### Crystals of space group P-3m1: lattice parameter a and transverse speed of sound

Below are 9 crystals of space group P-3m1. The lattice parameter a and transverse speed of sound in the table come from PBEsol calculations run in ABINIT. The mean atomic mass is not a calculated result. It follows directly from the chemical formula.

<table>
<tr><th>crystal</th><th>a (Å)</th><th>transverse speed of sound (km/s)</th><th>mean atomic mass (u)</th></tr>
<tr><td>Sc2AlN3</td><td>3.0788</td><td>6.07</td><td>26.49</td></tr>
<tr><td>AlGa2N3</td><td>2.9480</td><td>5.17</td><td>34.74</td></tr>
<tr><td>Y2AlN3</td><td>3.2851</td><td>4.24</td><td>41.14</td></tr>
<tr><td>Hf2TiC3</td><td>3.1961</td><td>4.17</td><td>73.48</td></tr>
<tr><td>Hf2TaC3</td><td>3.2144</td><td>3.98</td><td>95.66</td></tr>
<tr><td>Mg3P2</td><td>4.1377</td><td>3.59</td><td>26.97</td></tr>
<tr><td>Zr2TiOs3</td><td>4.5059</td><td>2.86</td><td>133.50</td></tr>
<tr><td>MgPb2SeS2</td><td>4.0393</td><td>2.14</td><td>96.97</td></tr>
<tr><td>SnPb2SeS2</td><td>4.1836</td><td>2.11</td><td>112.70</td></tr>
</table>

There is a tendency for the lattice parameter a to be smaller where the transverse speed of sound is higher. Compare Sc2AlN3 with AlGa2N3: at 6.07 km/s against 5.17 km/s, the transverse speed of sound of Sc2AlN3 is higher, while its lattice parameter a of 3.0788 Å is larger than the 2.9480 Å of AlGa2N3.